### Crystals of space group P-4m2: maximum zone-centre phonon frequency without LO shift and density

Below are the maximum zone-centre phonon frequency without LO shift and density for 13 crystals of space group P-4m2, calculated with PBEsol as implemented in Quantum ESPRESSO.

| crystal | max. phonon at Γ, no LO shift (cm⁻¹) | density (g/cm³) |
|---|---|---|
| HgPbTe2 | 116.65 | 6.8 |
| CsTiCuN2 | 530.98 | 5.3 |
| RbTiCuN2 | 538.34 | 4.6 |
| CsMgAgSe2 | 254.81 | 4.7 |
| In2SbAs | 197.21 | 5.7 |
| ZrTiO4 | 671.96 | 5.4 |
| AlGaIn2P4 | 423.24 | 4.1 |
| CdPbSe2 | 159.05 | 6.0 |
| SiC3 | 1054.72 | 3.4 |
| NaTiCuN2 | 546.56 | 3.9 |
| KNaZrN2 | 577.33 | 3.1 |
| KTiCuN2 | 543.86 | 3.8 |
| In2PN | 430.11 | 5.7 |

As a rough rule in this table, the maximum zone-centre phonon frequency without LO shift is lower for crystals whose density is higher, although not every pair follows it. This does not hold for ZrTiO4 and AlGaIn2P4: the density of ZrTiO4 is higher (5.4 g/cm³ compared with 4.1 g/cm³), but its maximum zone-centre phonon frequency without LO shift is higher, 671.96 cm⁻¹ against 423.24 cm⁻¹.

The series NaTiCuN2 546.56 cm⁻¹, KTiCuN2 543.86 cm⁻¹, RbTiCuN2 538.34 cm⁻¹, CsTiCuN2 530.98 cm⁻¹ changes only one element, moving down a group, and the maximum zone-centre phonon frequency without LO shift decreases each time. Of all the entries, SiC3 shows the highest maximum zone-centre phonon frequency without LO shift (1054.72 cm⁻¹) and HgPbTe2 the lowest (116.65 cm⁻¹).